I computed the band gap and surface energy of 9 films that contain phosphorus at the PBEsol level with GPAW 26.7.0, and the table below summarizes the values.

| crystal | crystal structure | film | band gap (eV) | surface energy (J/m²) |
|---|---|---|---|---|
| B4PN3(010) | Cm | 6.8 Å | 2.0 | 0.650 |
| Ga5AsP4(010) | Cm | 3.9 Å | 1.8 | 0.708 |
| InBP2(11-20) | P3m1 | 7.2 Å | 0.5 | 0.177 |
| TaNbP2(010) | Pmm2 | 11.6 Å | 0.0 | 3.090 |
| MgCuP(100) | Pnma | 12.9 Å | 0.0 | 1.039 |
| Al2PN(10-10) | R-3m | 4.5 Å | 0.0 | 1.097 |
| TiWPC(11-20) | R3m | 9.4 Å | 0.0 | 2.398 |
| LaRu2P2(101) | I4/mmm | 7.5 Å | 0.0 | 1.743 |
| ZrRuP(10-10) | P-62m | 22.2 Å | 0.0 | 2.596 |

TaNbP2(010) has the highest surface energy in the table, at 3.090 J/m², while the lowest surface energy, 0.177 J/m², belongs to InBP2(11-20). As a rule, though with some exceptions, I find a smaller band gap for crystals whose surface energy is higher. This does not hold for B4PN3(010) and InBP2(11-20). Although the surface energy of B4PN3(010) is higher (0.650 J/m² compared with 0.177 J/m²), its band gap of 2.0 eV is larger than the 0.5 eV of InBP2(11-20).